### Results for crystals that contain bismuth: Young's modulus, elastic constant C44, formation energy and minimum optical phonon frequency

This table holds calculated Young's modulus, elastic constant C44, formation energy and minimum optical phonon frequency for 11 crystals that contain bismuth. The calculations used SevenNet-0 and were run in SevenNet.

```
crystal,structure,Young's modulus (GPa),C44 (GPa),formation energy (eV/atom),min. optical phonon at Γ (cm⁻¹)
ScAlBi2O6,P-6m2,109.4,74,-2.1613,51.1
K2NbBiO6,P4/mmm,189.9,62,-1.7800,-277.6
TaPb2BiO6,R-3,101.3,46,-1.7774,-40.4
CuBiO3,R-3c,85.0,40,-0.8142,48.0
ScAlInBiO6,R3,136.3,35,-2.2170,77.0
Zr3Mn3Bi2,R32,88.5,34,0.0714,67.4
La2PdPtBi2,R3m,63.2,27,-1.0186,46.5
Sc2PdPtBi2,R3m,51.6,17,-0.8953,42.9
GaIn4Bi3As2,I-4m2,30.5,16,-0.0600,27.3
Mg3Bi2,Pn-3m,15.3,5,-0.1074,-50.1
RbNa2BiI6,Fm-3m,18.9,4,-0.8864,15.9
```

The Young's modulus and the elastic constant C44 tend to increase together in this table. ScAlInBiO6 and TaPb2BiO6 go against this tendency. ScAlInBiO6 has the higher Young's modulus of the two (136.3 GPa against 101.3 GPa). Yet its elastic constant C44 is lower: 35 GPa against 46 GPa. The 5 crystals that contain oxygen have a mean elastic constant C44 of 51 GPa. The others have a mean of 17 GPa. The elastic constant C44 ranges from 4 GPa for RbNa2BiI6 to 74 GPa for ScAlBi2O6.

Negative values in the table stand for imaginary phonon frequencies. An imaginary frequency means that the structure is not stable in this form.